## Computed minimum direct gaps across crystals that contain scandium

For 14 crystals that contain scandium, we calculated the minimum direct gaps using mBJ as implemented in VASP, and the results are collected here. Before the calculations, the structures were relaxed using PBE. The mean atomic mass is set by the formula, not by the calculations.

| crystal | mean atomic mass (u) | minimum direct gap (eV) |
|---|---|---|
| LuScSi2O7 (C2) | 35 | 6.058 |
| ScGaSi2O7 (C2) | 26 | 5.856 |
| Sc3GaO6 (R3) | 30 | 5.648 |
| ScGaO3 (Cm) | 33 | 4.673 |
| ScInO3 (C2/m) | 42 | 4.641 |
| ScInO3 (Cm) | 42 | 4.065 |
| ScAgF4 (R-3m) | 38 | 3.506 |
| ScAlN2 (R-3m) | 25 | 3.427 |
| Sc3AlN4 (Pm) | 27 | 2.541 |
| YSc2GaN4 (R3m) | 38 | 2.356 |
| Sc3BN4 (Amm2) | 25 | 1.289 |
| ScBN2 (C2/m) | 21 | 1.003 |
| Sc2GeTe4 (I-4m2) | 96 | 0.580 |
| ScCuF4 (R-3m) | 31 | 0.400 |

The mean atomic mass does not follow the minimum direct gap in any obvious way here. On average, the minimum direct gap is 5.157 eV for the 6 crystals that contain oxygen and 1.888 eV for the others.